## Films with (010) faces: ionisation energy, electron affinity and band gap

For 11 films with (010) faces, the ionisation energy, electron affinity and band gap were computed at the HSE06@PBE level with GPAW 26.7.0. The results are collected in the table. The crystal structures were relaxed beforehand with PBE.

| crystal | crystal structure | film | ionisation energy (eV) | electron affinity (eV) | band gap (eV) |
|---|---|---|---|---|---|
| Zn2Cd2Hg2Te3S3(010) | – | 9 Å, S at the surface | 5.9 | 4.66 | 1.2 |
| AlGa2As3(010) | Imm2 | 6.1 Å | 5.6 | 4.66 | 1.0 |
| SiGe2Sn3C6(010) | Cm | 15.3 Å | 5.5 | 4.29 | 1.2 |
| Ga2S3(010) | Cc | 9.8 Å | 6.9 | 4.13 | 2.8 |
| Ge4SnTe4S(010) | Cm | 6.3 Å | 5.1 | 4.10 | 1.0 |
| Ga2Se3(010) | Cc | 18.0 Å | 6.0 | 3.99 | 2.0 |
| AlGa2SbAs2(010) | Cm | 8.4 Å | 5.3 | 3.70 | 1.6 |
| ZrO2(010) | – | 10 Å, O at the surface | 8.2 | 3.18 | 5.0 |
| Ta2O5(010) | Cmmm | 6.6 Å | 6.9 | 3.11 | 3.7 |
| Li2AlGaO4(010) | C2/m | 4.3 Å | 6.7 | 3.10 | 3.6 |
| BaS2(010) | C2/c | 4.8 Å | 5.9 | 2.92 | 3.0 |

The 3 crystals that contain oxygen have a mean band gap of 4.1 eV, the others one of 1.7 eV. Crystals with a higher ionisation energy tend to have a larger band gap as well. An exception is formed by AlGa2As3(010) and AlGa2SbAs2(010): the ionisation energy of AlGa2As3(010) (5.6 eV) is higher than that of AlGa2SbAs2(010) (5.3 eV), yet its band gap (1.0 eV) is smaller than that of AlGa2SbAs2(010) (1.6 eV).